## Computed values: effective electron mass and volume per atom of crystals that contain lanthanum

The unnamed code was used with r2SCAN+D3(BJ)-ATM to calculate the effective electron mass and volume per atom of 11 crystals that contain lanthanum. The table gives the results. Mean atomic mass depends only on the formula. It is not a result of the calculations.

| crystal | electron mass (mₑ) | volume per atom (Å³) | mean atomic mass (u) |
|---|---|---|---|
| LaBiO4 (C2/c) | 0.4 | 14.7 | 69 |
| LaLuGa2O6 (R32) | 0.4 | 11.2 | 55 |
| LaAl2BiO6 (P4/mmm) | 0.4 | 10.7 | 50 |
| LaY3Al4O12 (Im-3m) | 0.5 | 10.1 | 35 |
| LaYAl2O6 (P4/mmm) | 0.5 | 10.4 | 38 |
| LaLuAl2O6 (P4/mmm) | 0.5 | 10.2 | 46 |
| La2YAl3O9 (P-3m1) | 0.5 | 10.5 | 39 |
| La3YAl4O12 (Im-3m) | 0.5 | 10.6 | 40 |
| LaScAl2O6 (P4/mmm) | 0.8 | 10.1 | 33 |
| LaLuSc2O6 (R3) | 1.8 | 12.9 | 50 |
| LaTaGe2O8 (I-4m2) | 2.2 | 12.6 | 49 |

Of the crystals listed, 7 contain aluminium. Their volume per atom averages 10.4 Å³, against 12.8 Å³ for the others. The mean atomic mass tends to follow the volume per atom. It is mostly higher where the volume per atom is larger. La2YAl3O9 is an exception. Its volume per atom is larger than that of LaLuAl2O6, 10.5 Å³ against 10.2 Å³. Yet its mean atomic mass is lower, 39 u against 46 u.